**Crystals of space group C2/m compared by minimum optical phonon frequency and maximum zone-centre phonon frequency without LO shift**

This entry collects the minimum optical phonon frequency and maximum zone-centre phonon frequency without LO shift of 12 crystals of space group C2/m. All values come from SevenNet-0 calculations run in SevenNet 0.13.0.

```
crystal,min. optical phonon at Γ (cm⁻¹),"max. phonon at Γ, no LO shift (cm⁻¹)"
Ti6CN5,152.16,592
ScAlO3,119.80,743
Cr2WB3,95.69,770
Sc2Ga2SiO8,81.38,856
LaInCu2O4,75.22,648
Ta8Nb2B5,44.48,558
Rb2CuAuO2,42.87,589
Sc3Al2N5,-69.87,691
Hf5NbN6,-73.58,516
NaSc2CuO4,-79.45,586
Li2VFeS4,-99.83,296
Sc2Ge3Te3Se3,-105.08,191
```

At 152.16 cm⁻¹, the minimum optical phonon frequency of Ti6CN5 is the highest listed, whereas that of Sc2Ge3Te3Se3, at -105.08 cm⁻¹, is the lowest. Crystals with a higher maximum zone-centre phonon frequency without LO shift tend to have a higher minimum optical phonon frequency as well, though the trend is not strict. Compare Sc2Ga2SiO8 with Ti6CN5. The former has the higher maximum zone-centre phonon frequency without LO shift, 856 cm⁻¹ against 592 cm⁻¹, but its minimum optical phonon frequency is lower, 81.38 cm⁻¹ against 152.16 cm⁻¹. A similar exception holds for Sc3Al2N5 compared with Ta8Nb2B5: with 691 cm⁻¹ against 558 cm⁻¹, Sc3Al2N5 has the higher maximum zone-centre phonon frequency without LO shift, but its minimum optical phonon frequency is lower, at -69.87 cm⁻¹ as opposed to 44.48 cm⁻¹ for Ta8Nb2B5. Imaginary phonon frequencies are written as negative numbers in this table, and any such entry means that the structure is not stable in this form.